The density of states near the Fermi level, formation energy and volume per atom shown below were computed for 12 crystals of space group P4/mmm using WC in SIESTA 5.4.2. The column for mean atomic mass is derived from the chemical formula rather than from the calculations.

```json
[
  {"crystal": "Cd2TeSe", "DOS within 0.2 eV of the Fermi level (states/eV per atom)": 0.31, "formation energy (eV/atom)": -0.344, "volume per atom (Å³)": 25.0, "mean atomic mass (u)": 108},
  {"crystal": "Al2TeS", "DOS within 0.2 eV of the Fermi level (states/eV per atom)": 0.34, "formation energy (eV/atom)": -0.395, "volume per atom (Å³)": 21.4, "mean atomic mass (u)": 53},
  {"crystal": "La2NiSiS6", "DOS within 0.2 eV of the Fermi level (states/eV per atom)": 0.35, "formation energy (eV/atom)": -1.274, "volume per atom (Å³)": 19.0, "mean atomic mass (u)": 56},
  {"crystal": "La2NiSiTe6", "DOS within 0.2 eV of the Fermi level (states/eV per atom)": 0.56, "formation energy (eV/atom)": -0.498, "volume per atom (Å³)": 28.2, "mean atomic mass (u)": 113},
  {"crystal": "Al2SbAs", "DOS within 0.2 eV of the Fermi level (states/eV per atom)": 0.52, "formation energy (eV/atom)": -0.062, "volume per atom (Å³)": 21.3, "mean atomic mass (u)": 63},
  {"crystal": "Zr3HfN4", "DOS within 0.2 eV of the Fermi level (states/eV per atom)": 0.31, "formation energy (eV/atom)": -2.165, "volume per atom (Å³)": 11.8, "mean atomic mass (u)": 64},
  {"crystal": "Al3Rh", "DOS within 0.2 eV of the Fermi level (states/eV per atom)": 0.39, "formation energy (eV/atom)": -0.493, "volume per atom (Å³)": 15.1, "mean atomic mass (u)": 46},
  {"crystal": "TiVPb2O6", "DOS within 0.2 eV of the Fermi level (states/eV per atom)": 0.30, "formation energy (eV/atom)": -2.270, "volume per atom (Å³)": 11.8, "mean atomic mass (u)": 61},
  {"crystal": "TaCo6Mo", "DOS within 0.2 eV of the Fermi level (states/eV per atom)": 0.96, "formation energy (eV/atom)": -0.164, "volume per atom (Å³)": 11.4, "mean atomic mass (u)": 79},
  {"crystal": "Zr3TiN4", "DOS within 0.2 eV of the Fermi level (states/eV per atom)": 0.36, "formation energy (eV/atom)": -2.124, "volume per atom (Å³)": 11.4, "mean atomic mass (u)": 47},
  {"crystal": "In4NiAu", "DOS within 0.2 eV of the Fermi level (states/eV per atom)": 0.38, "formation energy (eV/atom)": -0.126, "volume per atom (Å³)": 21.5, "mean atomic mass (u)": 119},
  {"crystal": "Na2TiMoO6", "DOS within 0.2 eV of the Fermi level (states/eV per atom)": 0.08, "formation energy (eV/atom)": -2.481, "volume per atom (Å³)": 11.5, "mean atomic mass (u)": 29}
]
```

Crystals with a higher density of states near the Fermi level tend to have a higher formation energy as well. Among the departures from this tendency is Zr3TiN4. Its density of states near the Fermi level of 0.36 states/eV per atom exceeds the 0.31 states/eV per atom of Cd2TeSe, whereas its formation energy (-2.124 eV/atom) is lower than the -0.344 eV/atom found for Cd2TeSe. The 3 crystals that contain titanium have a mean formation energy of -2.292 eV/atom, compared with -0.613 eV/atom for the rest.